**Calculated effective electron mass, minimum direct gap and mean nearest-neighbour distance for crystals that contain zirconium**

The table below lists the effective electron mass, minimum direct gap and mean nearest-neighbour distance of 8 crystals that contain zirconium, all calculated with vdW-DF-cx in SIESTA.

```
crystal            structure  electron mass (mₑ)  minimum direct gap (eV)  mean nearest-neighbour distance (Å)
LiZrAlPd               F-43m                 0.9                      0.9                               2.7440
ZrHfCl8                   P2                 4.8                      3.5                               2.3790
ZrHfPb2O6               I4mm                 0.3                      2.6                               2.1496
ZrTi3N4Cl4              Cmm2                 0.4                      0.8                               2.1638
ZrGeO4                 P-4m2                 0.2                      0.8                               1.9749
BaZrO3      cubic perovskite                 0.5                      3.3                               2.2731
ZrSnPb2O6               I4mm                 0.3                      2.6                               2.1643
ZrO2                P4_2/nmc                 0.8                      4.0                               2.0859
```

The largest mean nearest-neighbour distance in the table was found for LiZrAlPd (2.7440 Å), the smallest mean nearest-neighbour distance for ZrGeO4 (1.9749 Å). Across the table, the effective electron mass was generally larger for crystals whose mean nearest-neighbour distance was larger. Against this tendency, ZrSnPb2O6 had a larger mean nearest-neighbour distance than ZrO2 (2.1643 Å against 2.0859 Å) but an effective electron mass that was smaller (0.3 mₑ against 0.8 mₑ).